### Crystals of space group P4/mmm compared by elastic constant C33 and shear modulus

The table below lists the elastic constant C33 and shear modulus of 8 crystals of space group P4/mmm, calculated with MACE-MPA-0 in MACE.

| crystal | C33 (GPa) | shear modulus (GPa) |
|---|---|---|
| Na2TaNbO6 | 392 | 99.61 |
| FeCo2SnC | 391 | 94.12 |
| Ba2CaSn3O9 | 260 | 80.83 |
| Ba2HfTaO6 | 278 | 79.93 |
| Fe6Pd5Pt | 232 | 75.54 |
| YMn2Ge2C | 221 | 72.90 |
| FeSn2 | 133 | 26.03 |
| Ag6IClO2 | 82 | 9.26 |

On the whole, the shear modulus follows the elastic constant C33. Where the elastic constant C33 is higher, the shear modulus is usually higher too. Compare Ba2HfTaO6 with Ba2CaSn3O9. The former has the higher elastic constant C33, 278 GPa against 260 GPa, but its shear modulus is lower, 79.93 GPa against 80.83 GPa.